Using PBEsol as implemented in VASP, the ionisation energy and surface energy were calculated for 15 films with (110) faces that contain selenium. The results are shown below.

```
crystal	crystal structure	film	ionisation energy (eV)	surface energy (J/m²)
Rb2Se3(110)	Cmc2_1	12.5 Å	3.947	0.18
Hg2SeS(110)	Pmc2_1	7.4 Å	5.402	0.17
TlCuSe2(110)	I-42d	6.2 Å	5.003	0.36
Pb3TeSeS(110)	I4mm	9.3 Å	4.427	0.24
MgCdSe2(110)	Pmn2_1	7.6 Å	5.571	0.74
SnPb4Se5(110)	I4/mmm	6.1 Å	4.170	0.19
InCuSe2(110)	I-42d	12.2 Å	4.996	0.41
CdSe(110)	zinc blende	12.9 Å	5.679	0.34
GaInTl2Se4(110)	P2/m	17.0 Å	4.674	0.22
AlAgSe2(110)	I-42d	8.4 Å	5.779	0.39
Pb2SeS(110)	P4/mmm	12.0 Å	4.419	0.22
PdSe2(110)	Pa-3	4.5 Å	5.074	0.50
SrSe(110)	rock salt	6.6 Å	3.768	0.85
ZnSe(110)	zinc blende	17.9 Å	5.642	0.41
HgSe(110)	zinc blende	6.5 Å	5.271	0.23
```

The highest surface energy in the table is that of SrSe(110), at 0.85 J/m². At the other end stands Hg2SeS(110), with 0.17 J/m². If we sort the crystals by surface energy, the ionisation energy goes up and down without a clear pattern. Splitting the table helps: the 3 crystals that contain sulfur average 0.21 J/m² in surface energy, while the others average 0.40 J/m².